We calculated ionisation energy, electron affinity and mean nearest-neighbour distance for 9 films with (001) faces with PBEsol, using the unnamed code, and put the results in the table below.

```json
[
  {"crystal": "SrGeF6(001)", "crystal structure": "Fm-3m", "film": "12.6 Å", "ionisation energy (eV)": 8.80, "electron affinity (eV)": 3.0, "mean nearest-neighbour distance (Å)": 1.875},
  {"crystal": "HfO2(001)", "crystal structure": "Pbca", "film": "10.1 Å", "ionisation energy (eV)": 7.29, "electron affinity (eV)": 3.7, "mean nearest-neighbour distance (Å)": 2.027},
  {"crystal": "Sr2NF(001)", "crystal structure": "Fd-3m", "film": "5.3 Å", "ionisation energy (eV)": 2.33, "electron affinity (eV)": 1.6, "mean nearest-neighbour distance (Å)": 2.458},
  {"crystal": "GeTe(001)", "crystal structure": "P4/nmm", "film": "8.8 Å", "ionisation energy (eV)": 4.47, "electron affinity (eV)": 4.1, "mean nearest-neighbour distance (Å)": 2.768},
  {"crystal": "TiO2(001)", "crystal structure": "I4_1/amd", "film": "16.7 Å", "ionisation energy (eV)": 6.23, "electron affinity (eV)": 4.8, "mean nearest-neighbour distance (Å)": 1.927},
  {"crystal": "Cs2O(001)", "crystal structure": "Pnnm", "film": "6.3 Å", "ionisation energy (eV)": 1.69, "electron affinity (eV)": 1.5, "mean nearest-neighbour distance (Å)": 2.698},
  {"crystal": "BaO(001)", "crystal structure": "rock salt", "film": "5.5 Å", "ionisation energy (eV)": 3.02, "electron affinity (eV)": 1.0, "mean nearest-neighbour distance (Å)": 2.440},
  {"crystal": "RuWO4(001)", "crystal structure": "P-42_1m", "film": "17.0 Å", "ionisation energy (eV)": 5.32, "electron affinity (eV)": 5.2, "mean nearest-neighbour distance (Å)": 1.898},
  {"crystal": "Ag2SeO4(001)", "crystal structure": "Fddd", "film": "6.3 Å", "ionisation energy (eV)": 6.66, "electron affinity (eV)": 5.7, "mean nearest-neighbour distance (Å)": 1.856}
]
```

GeTe(001) has the largest mean nearest-neighbour distance here, 2.768 Å. At the other end is Ag2SeO4(001), with 1.856 Å. Mean nearest-neighbour distance and ionisation energy mostly pull in opposite directions in this table. HfO2(001) and RuWO4(001) don't follow the trend. The mean nearest-neighbour distance of HfO2(001) is 2.027 Å, that of RuWO4(001) 1.898 Å, yet HfO2(001) has the higher ionisation energy: 7.29 eV against 5.32 eV. If you only looked at mean nearest-neighbour distance, you'd call SrGeF6(001) (1.875 Å) and RuWO4(001) (1.898 Å) alike. Their ionisation energy of 8.80 eV and 5.32 eV says otherwise.